The table lists the density and elastic constant C13 of 15 crystals that contain ruthenium, calculated with PET-OMat-S in UPET 0.3.1. Mean atomic masses come from the chemical formulas, not from the calculations.

```
crystal              density (g/cm³)  C13 (GPa)  mean atomic mass (u)
Al4CuRu (P4/mmm)                4.53       63.3                    45
LaRu3Pb2 (P6/mmm)              11.10       89.9                   143
BaRu2Sb2S (P4/mmm)              7.26       42.2                   103
HfNbRuN3 (P3m1)                10.62      193.9                    69
Al4NiRu (R-3m)                  4.61       88.7                    45
CoRu2Si6 (P-3m1)                5.48      152.5                    48
MnCo2RuSi2 (P-3m1)              7.79      128.9                    55
Zn2Ru4GeSn (P4/mmm)            10.32      135.3                    91
Ti2TaAlRu4 (P4/mmm)             9.97      122.3                    88
Co2Ni3Ru3 (P-4m2)              10.35      159.1                    75
AlRuW (P-62m)                  11.56      184.9                   104
NiPtRuSi6 (P3m1)                6.45      129.2                    58
MnRu3 (R-3m)                   10.59      112.2                    90
TiNiIrRu (P4mm)                12.02      215.8                   100
TaRhRu2 (P4/mmm)               13.66      208.9                   122
```

Of all entries, TiNiIrRu has the highest elastic constant C13, at 215.8 GPa, and BaRu2Sb2S the lowest, at 42.2 GPa. Crystals with a higher density tend to have a higher elastic constant C13 as well. LaRu3Pb2 runs against this trend: its density is higher than that of CoRu2Si6 (11.10 g/cm³ against 5.48 g/cm³), yet its elastic constant C13, at 89.9 GPa, is lower than the 152.5 GPa of CoRu2Si6. Another exception is MnRu3. Compared with NiPtRuSi6, it has a higher density, 10.59 g/cm³ against 6.45 g/cm³, yet an elastic constant C13 that is lower, 112.2 GPa against 129.2 GPa. HfNbRuN3 and MnRu3 have nearly the same density (10.62 g/cm³ and 10.59 g/cm³) but clearly different elastic constants C13 (193.9 GPa and 112.2 GPa).